Density of states near the Fermi level and distance to the site's neighbours for a set of point defects in crystals that contain zirconium

In this example we computed the density of states near the Fermi level and distance to the site's neighbours of 15 point defects in crystals that contain zirconium. Every calculation used PBEsol and was run in Quantum ESPRESSO 7.5.

| crystal | crystal structure | defect | DOS within 0.4 eV of the Fermi level (states/eV per atom) | mean distance to neighbours (Å) |
|---|---|---|---|---|
| ZrHfTiN3 | Imm2 | 16.7% C | 0.33 | 2.2082 |
| ZrTiN2 | R-3m | 25% Hf | 0.36 | 2.2100 |
| ZrN | NiAs type | 25% Hf | 0.28 | 2.2559 |
| ZrNbN2 | Pmma | 12.5% O | 0.36 | 2.2659 |
| ZrNb5CN5 | P3m1 | 5% O | 0.27 | 2.2675 |
| ZrHfN2 | P4/mmm | H-doped, cell of 32 atoms | 0.31 | 2.2694 |
| Zr3Hf3N4 | Cm | 25% O | 0.45 | 2.3022 |
| Zr8N5 | P-4m2 | 12.5% Sn | 0.48 | 2.4103 |
| ZrWN2 | P-6m2 | As-doped, cell of 32 atoms | 0.44 | 2.4367 |
| Zr3CN2 | C2/m | S-doped, cell of 24 atoms | 0.29 | 2.4665 |
| ZrCuSiP | P4/nmm | Zn-doped, cell of 32 atoms | 0.24 | 2.4796 |
| ZrHf3CN3 | R3m | Se-doped, cell of 32 atoms | 0.28 | 2.4928 |
| Zr2TiN3 | P-3m1 | 16.7% F | 0.44 | 2.5035 |
| ScZrCo4 | F-43m | Pd-doped, cell of 24 atoms | 1.17 | 2.5036 |
| Zr4HfCN4 | R3m | 25% P | 0.32 | 2.6141 |

Sorting the crystals by density of states near the Fermi level did not put the distance to the site's neighbours in any clear order.